The density and volume per atom reported here for 10 crystals that contain hafnium are calculated values. They were obtained with VASP, using r2SCAN. Unlike the other columns, the mean atomic mass is not obtained from the calculations but from the formula of each crystal.

\begin{tabular}{lrrrr}
\hline
crystal & structure & density (g/cm³) & mean atomic mass (u) & volume per atom (Å³) \\
\hline
ZrHfSiGeO8 & I-4 & 6.85 & 41.54 & 10.06 \\
HfTi3NbN5 & I4mm & 7.85 & 48.50 & 10.26 \\
HfTi2N3 & C2/m & 8.50 & 52.71 & 10.30 \\
ZrHfSnO6 & P3m1 & 8.23 & 53.82 & 10.86 \\
Hf3TiNb2N6 & C2/m & 10.75 & 71.10 & 10.98 \\
ZrHfTi2O8 & Imm2 & 5.92 & 41.12 & 11.54 \\
ZrHfSn2O6 & P4mm & 7.03 & 60.31 & 14.24 \\
ZrHfSO & P-6m2 & 9.00 & 79.44 & 14.66 \\
SrHf2PbO6 & P-6m2 & 8.08 & 74.78 & 15.36 \\
HfSnSe4 & Cmmm & 6.36 & 102.18 & 26.67 \\
\hline
\end{tabular}

The volume per atom is largest for HfSnSe4 (26.67 Å³) and smallest for ZrHfSiGeO8 (10.06 Å³). The mean atomic masses and volumes per atom in the table are broadly correlated: crystals with a higher mean atomic mass mostly show a larger volume per atom. This trend is not followed by HfTi2N3 and ZrHfTi2O8. For HfTi2N3, the mean atomic mass is 52.71 u and the volume per atom is 10.30 Å³, while for ZrHfTi2O8 they are 41.12 u and 11.54 Å³. Thus the mean atomic mass of HfTi2N3 is higher, but its volume per atom is smaller. The mean volume per atom amounts to 17.26 Å³ for the 3 crystals that contain tin and to 11.88 Å³ for all other crystals in the table.